Below are the density of states near the Fermi level, work function and surface energy of 13 films that contain ruthenium. They were calculated with Quantum ESPRESSO 7.5, using PBEsol.

```json
[
  {"crystal": "NiRu(110)", "crystal structure": "P4/mmm", "film": "10.9 Å", "DOS within 0.2 eV of the Fermi level (states/eV per atom)": 1.6, "work function (eV)": 5.007, "surface energy (J/m²)": 3.001},
  {"crystal": "Nb2RuWN3(100)", "crystal structure": "Imm2", "film": "4.2 Å", "DOS within 0.2 eV of the Fermi level (states/eV per atom)": 0.7, "work function (eV)": 3.622, "surface energy (J/m²)": 1.674},
  {"crystal": "RuPbO4(100)", "crystal structure": "P-42_1m", "film": "7.1 Å", "DOS within 0.2 eV of the Fermi level (states/eV per atom)": 0.4, "work function (eV)": 5.311, "surface energy (J/m²)": 0.480},
  {"crystal": "TiRuO4(010)", "crystal structure": "Cmmm", "film": "6.6 Å", "DOS within 0.2 eV of the Fermi level (states/eV per atom)": 0.7, "work function (eV)": 5.598, "surface energy (J/m²)": 0.656},
  {"crystal": "Al4CoPtRu2(110)", "crystal structure": "P4/mmm", "film": "4.2 Å", "DOS within 0.2 eV of the Fermi level (states/eV per atom)": 1.1, "work function (eV)": 4.843, "surface energy (J/m²)": 2.339},
  {"crystal": "LaRu3SiSb(11-20)", "crystal structure": "P-6m2", "film": "5.7 Å", "DOS within 0.2 eV of the Fermi level (states/eV per atom)": 1.1, "work function (eV)": 3.996, "surface energy (J/m²)": 1.576},
  {"crystal": "Ru2SiC(100)", "crystal structure": "P2_1", "film": "4.4 Å", "DOS within 0.2 eV of the Fermi level (states/eV per atom)": 0.4, "work function (eV)": 4.545, "surface energy (J/m²)": 1.995},
  {"crystal": "AlGaNiRu(110)", "crystal structure": "P4mm", "film": "4.2 Å", "DOS within 0.2 eV of the Fermi level (states/eV per atom)": 0.8, "work function (eV)": 4.836, "surface energy (J/m²)": 2.054},
  {"crystal": "AlCoNiRu(110)", "crystal structure": "F-43m", "film": "4.1 Å", "DOS within 0.2 eV of the Fermi level (states/eV per atom)": 1.3, "work function (eV)": 4.722, "surface energy (J/m²)": 2.244},
  {"crystal": "IrRu3(100)", "crystal structure": "Imm2", "film": "5.4 Å", "DOS within 0.2 eV of the Fermi level (states/eV per atom)": 1.4, "work function (eV)": 4.703, "surface energy (J/m²)": 3.805},
  {"crystal": "CoRuSiGe(100)", "crystal structure": "P2_1", "film": "4.6 Å", "DOS within 0.2 eV of the Fermi level (states/eV per atom)": 0.8, "work function (eV)": 4.536, "surface energy (J/m²)": 1.879},
  {"crystal": "NiPtRu2(010)", "crystal structure": "Cm", "film": "4.0 Å", "DOS within 0.2 eV of the Fermi level (states/eV per atom)": 1.7, "work function (eV)": 4.829, "surface energy (J/m²)": 2.893},
  {"crystal": "RhRu2(001)", "crystal structure": "C2/m", "film": "12.3 Å", "DOS within 0.2 eV of the Fermi level (states/eV per atom)": 1.1, "work function (eV)": 5.068, "surface energy (J/m²)": 2.836}
]
```

The 4 crystals that contain nickel had a mean density of states near the Fermi level of 1.4 states/eV per atom, the others one of 0.9 states/eV per atom. A higher density of states near the Fermi level generally went together with a higher surface energy. LaRu3SiSb(11-20) and Ru2SiC(100) did not follow this tendency. LaRu3SiSb(11-20) had the higher density of states near the Fermi level of the two (1.1 states/eV per atom against 0.4 states/eV per atom), but its surface energy of 1.576 J/m² was lower than the 1.995 J/m² of Ru2SiC(100).